Crystals that contain sulfur: minimum direct gaps

For this comparison I took 13 crystals that contain sulfur and calculated their minimum direct gaps with HISS, using the unnamed plane-wave code. I used crystal structures that had already been relaxed with r2SCAN. The mean atomic mass in the table follows from the formula alone, not from any calculation.

```
crystal,structure,minimum direct gap (eV),mean atomic mass (u)
LiGaS2,I-42d,4.8,35.2
AlCuS2,I-42d,3.6,38.7
LiYS2,I-42d,4.6,40.0
Cu2SiS3,Cmc2_1,3.1,41.9
LiInS2,I-42d,3.8,46.5
ZnS,P6_3mc,4.0,48.7
ZnS,R3m,3.9,48.7
ZnS,P3m1,3.9,48.7
ZnS,zinc blende,3.9,48.7
CuSiAsS,R3m,1.7,49.7
YCuS2,Pnma,2.7,54.1
CdZnS2,P3m1,2.8,60.5
SnS2,Fd-3m,2.6,60.9
```

If I sort the table by minimum direct gap, LiGaS2 comes out on top at 4.8 eV and CuSiAsS at the bottom at 1.7 eV. The mean atomic mass and the minimum direct gap largely move against each other: the higher the one, the smaller the other, as a rule. The tendency does not hold for ZnS (P6_3mc) compared with AlCuS2. Although the mean atomic mass of ZnS (P6_3mc) is higher (48.7 u against 38.7 u), its minimum direct gap, 4.0 eV, is larger than the 3.6 eV of AlCuS2. The 3 crystals that contain lithium average 4.4 eV in minimum direct gap. The remaining ones average 3.2 eV.